Crystals that contain germanium: Poisson's ratio, density and elastic constant C44

Each row gives the Poisson's ratio, density and elastic constant C44 of one of 12 crystals that contain germanium, as calculated with PET-MAD-S 1.6 in UPET 0.3.1.

```
crystal   structure  Poisson's ratio  density (g/cm³)  C44 (GPa)
Si4GeC5         R3m             0.17             3.82      150.1
Ge3SeS2       P-3m1             0.24             4.82       55.8
Ge3Se2S       P-3m1             0.24             5.23       55.1
Si4Ge5Sn        I-4             0.25             4.36       52.6
Si3Ge          P3m1             0.24             3.14       44.4
IrWGe2      Heusler             0.38            14.89       41.4
W2Ge3C5       I-4m2             0.36             8.69       39.9
CdGeAs2       I-42d             0.29             5.50       39.0
GeSn4Te5       R-3m             0.25             6.28       37.9
SiGe5         P-3m1             0.25             4.83       35.6
Si2GeSn2        R3m             0.28             4.60       27.2
HgGeBi2        P3m1             0.41             7.99        7.4
```

The highest density in the table belongs to IrWGe2 (14.89 g/cm³), the lowest to Si3Ge (3.14 g/cm³). As a rule, a higher density goes with a higher Poisson's ratio, though not in every case. The tendency fails for Ge3Se2S and Si4Ge5Sn. Although Ge3Se2S has the higher density (5.23 g/cm³ against 4.36 g/cm³), its Poisson's ratio is lower (0.24 against 0.25). GeSn4Te5 and Si2GeSn2 also break the trend. GeSn4Te5 has the higher density, 6.28 g/cm³ against 4.60 g/cm³, yet its Poisson's ratio is lower than that of Si2GeSn2, 0.25 against 0.28. The mean density is 4.15 g/cm³ among the 5 crystals that contain silicon and 7.63 g/cm³ among the rest.